Calculated values of Poisson's ratio, transverse speed of sound, formation energy and Young's modulus for crystals of space group P-4m2

The Poisson's ratio, transverse speed of sound, formation energy and Young's modulus of 17 crystals of space group P-4m2 are listed in the table below. All values were calculated with SevenNet-l3i5 in SevenNet 0.13.0.

```
crystal      Poisson's ratio  transverse speed of sound (km/s)  formation energy (eV/atom)  Young's modulus (GPa)
GaTlSb2                0.367                             1.300                     −0.0218                  28.81
Li2VSe2                0.317                             1.908                     −0.8405                  33.68
InTlAs2                0.326                             1.599                     −0.0515                  42.78
Li3Mg2In2Ni            0.320                             1.993                     −0.2439                  44.61
LiIn3P2Te2             0.260                             1.986                     −0.4363                  45.97
ZnSnAs2                0.332                             1.914                     −0.1913                  51.13
In2SbP                 0.302                             2.000                     −0.1580                  52.70
ZnCdO2                 0.394                             2.088                     −1.1944                  72.50
Nb6InSn                0.381                             2.176                     −0.0802                 112.89
VCo2MoSi2              0.386                             2.722                     −0.3563                 131.99
Fe3Ni3Pt2              0.371                             2.024                     −0.1379                 139.08
VFeNi3Pd3              0.329                             2.511                     −0.0975                 162.79
TiFeNi3Pd3             0.349                             2.536                     −0.3054                 163.04
NbGa2W5                0.367                             2.168                     −0.0160                 191.00
MnFeNi3Pt3             0.364                             2.248                     −0.1610                 196.89
MnCoPd3Pt3             0.330                             2.303                     −0.1766                 199.58
MnFeCo3Ni3             0.307                             3.154                     −0.0444                 227.36
```

No clear relation between Young's modulus and formation energy is apparent in this table. The highest formation energy in the table is found for NbGa2W5 (−0.0160 eV/atom), and the lowest formation energy for ZnCdO2 (−1.1944 eV/atom).